The table below gives calculated band gap, density and mean nearest-neighbour distance for 19 crystals that contain oxygen, obtained with PBE as implemented in CP2K. Mean atomic mass depends only on the formula, so it is listed as given rather than computed. PBE tends to give band gaps smaller than those measured.

```
crystal,structure,band gap (eV),mean atomic mass (u),density (g/cm³),mean nearest-neighbour distance (Å)
Sr2TeO,P4/mmm,1.40,80,4.434,3.10
Ba2IrBiO6,Fm-3m,0.00,77,8.009,2.23
Lu2Y2S5O,C2,2.32,70,5.200,2.48
ScTiBi2O6,R3,0.00,61,7.502,2.08
CsLiWO4,I-4,4.71,55,4.224,2.02
CsYWMoO8,P3m1,4.08,52,3.877,1.95
NbSnO3,cubic perovskite,0.00,52,6.370,2.21
LuScTaNbO8,P2,3.59,52,7.019,1.96
Ba3Ti2SnO9,P4/mmm,1.67,51,6.183,2.19
ReMoO6,P42_12,0.00,47,5.793,1.86
TiSn3O8,R-3,1.45,44,6.533,2.04
SrZrTiSnO6,F-43m,2.30,44,5.450,2.17
TiSnO4,F-43m,3.77,38,2.347,1.83
GeO2,R32,3.04,35,2.971,1.76
Ti2SnO6,C222,3.47,34,2.671,1.83
CdAl2O4,spinel,2.65,33,5.013,1.99
NaLiAlCoO4,Cm,1.18,22,4.102,1.99
AlGaN2O8,C2,4.07,21,3.156,1.46
MgTiB2O6,R-3,2.82,19,3.309,1.53
```

In most cases, the entries with a larger mean nearest-neighbour distance are also those with a higher density. The trend does not hold for Sr2TeO and LuScTaNbO8. Although Sr2TeO has the larger mean nearest-neighbour distance of the two (3.10 Å versus 1.96 Å), its density of 4.434 g/cm³ is lower than that of LuScTaNbO8 (7.019 g/cm³). At 8.009 g/cm³, the density of Ba2IrBiO6 is the highest in the table, whereas that of TiSnO4, at 2.347 g/cm³, is the lowest.